Crystals that contain copper and their Young's modulus and Debye temperature

For 14 crystals that contain copper, the Young's modulus and Debye temperature given below were obtained from PET-MAD-S 1.6 calculations carried out in UPET. The mean atomic mass listed in the table is obtained from the formula and does not depend on the calculations.

```json
[
  {"crystal": "BaCuTe2 (P4/nmm)", "Young's modulus (GPa)": 33, "mean atomic mass (u)": 114.02, "elastic Debye temperature (K)": 151.5},
  {"crystal": "Cu2HgGeTe4 (Aem2)", "Young's modulus (GPa)": 45, "mean atomic mass (u)": 113.84, "elastic Debye temperature (K)": 174.4},
  {"crystal": "Cu4GeSnTe6 (Cm)", "Young's modulus (GPa)": 55, "mean atomic mass (u)": 100.93, "elastic Debye temperature (K)": 204.7},
  {"crystal": "CuAg3 (Cu3Au type)", "Young's modulus (GPa)": 118, "mean atomic mass (u)": 96.79, "elastic Debye temperature (K)": 280.2},
  {"crystal": "CuAg2AsSe4 (Aem2)", "Young's modulus (GPa)": 29, "mean atomic mass (u)": 83.76, "elastic Debye temperature (K)": 156.8},
  {"crystal": "TaCu5 (P6_322)", "Young's modulus (GPa)": 158, "mean atomic mass (u)": 83.11, "elastic Debye temperature (K)": 334.3},
  {"crystal": "Cu3Ag (Cu3Au type)", "Young's modulus (GPa)": 120, "mean atomic mass (u)": 74.63, "elastic Debye temperature (K)": 308.9},
  {"crystal": "CdCu2SnSe2S2 (Pc)", "Young's modulus (GPa)": 59, "mean atomic mass (u)": 72.53, "elastic Debye temperature (K)": 239.4},
  {"crystal": "InCuSeS (Pm)", "Young's modulus (GPa)": 61, "mean atomic mass (u)": 72.35, "elastic Debye temperature (K)": 245.8},
  {"crystal": "Sc3CuRu2 (P-3m1)", "Young's modulus (GPa)": 127, "mean atomic mass (u)": 66.76, "elastic Debye temperature (K)": 349.9},
  {"crystal": "AlCuRu (half-Heusler)", "Young's modulus (GPa)": 19, "mean atomic mass (u)": 63.87, "elastic Debye temperature (K)": 130.9},
  {"crystal": "Cu4SnP4 (P-43m)", "Young's modulus (GPa)": 54, "mean atomic mass (u)": 55.20, "elastic Debye temperature (K)": 249.7},
  {"crystal": "ZnCu2GeS4 (Aem2)", "Young's modulus (GPa)": 85, "mean atomic mass (u)": 49.17, "elastic Debye temperature (K)": 341.0},
  {"crystal": "Al6Cu2Ru (P-3m1)", "Young's modulus (GPa)": 126, "mean atomic mass (u)": 43.34, "elastic Debye temperature (K)": 435.2}
]
```

A higher Young's modulus is, for most entries, accompanied by a higher Debye temperature. One exception concerns TaCu5 and Al6Cu2Ru. The Young's modulus is higher for TaCu5 (158 GPa) than for Al6Cu2Ru (126 GPa), whereas the Debye temperature is lower for TaCu5 (334.3 K) than for Al6Cu2Ru (435.2 K). The highest Young's modulus in the table belongs to TaCu5 (158 GPa), the lowest Young's modulus to AlCuRu (19 GPa).